### Crystals that contain oxygen: minimum direct gap and effective electron mass

The following 11 crystals that contain oxygen were calculated with PBEsol, using Quantum ESPRESSO 7.5. For each crystal the table shows the minimum direct gap and effective electron mass. The crystal structures had been relaxed with LDA before these calculations.

<table>
<tr><th>crystal</th><th>minimum direct gap (eV)</th><th>electron mass (mₑ)</th></tr>
<tr><td>Ba2HfPbO6 (P4/mmm)</td><td>1.10</td><td>0.212</td></tr>
<tr><td>Sr2HfPbO6 (Amm2)</td><td>1.61</td><td>0.262</td></tr>
<tr><td>AlInO3 (R3c)</td><td>2.63</td><td>0.304</td></tr>
<tr><td>Mg3ZnO4 (P3m1)</td><td>2.15</td><td>0.308</td></tr>
<tr><td>AlAgO2 (R-3m)</td><td>2.19</td><td>0.310</td></tr>
<tr><td>Mg2HfPbO6 (Amm2)</td><td>1.20</td><td>0.411</td></tr>
<tr><td>BaZrO3 (cubic perovskite)</td><td>3.37</td><td>0.471</td></tr>
<tr><td>LiAlO2 (R-3m)</td><td>6.87</td><td>0.541</td></tr>
<tr><td>Zr3HfO8 (C222)</td><td>4.10</td><td>0.609</td></tr>
<tr><td>Na2CdSe2O6 (R-3m)</td><td>3.97</td><td>0.656</td></tr>
<tr><td>BaTiO3 (R3m)</td><td>2.40</td><td>0.772</td></tr>
</table>

The minimum direct gap is largest for LiAlO2 (6.87 eV) and smallest for Ba2HfPbO6 (1.10 eV). Crystals with a larger minimum direct gap mostly have a larger effective electron mass as well, though this is a tendency and not a strict rule. AlInO3 and Mg2HfPbO6 go against this trend. AlInO3 has the larger minimum direct gap of the two (2.63 eV against 1.20 eV), yet its effective electron mass (0.304 mₑ) is smaller than that of Mg2HfPbO6 (0.411 mₑ). Averaged over the 3 crystals that contain lead, the minimum direct gap is 1.30 eV. For the remaining crystals the mean is 3.46 eV.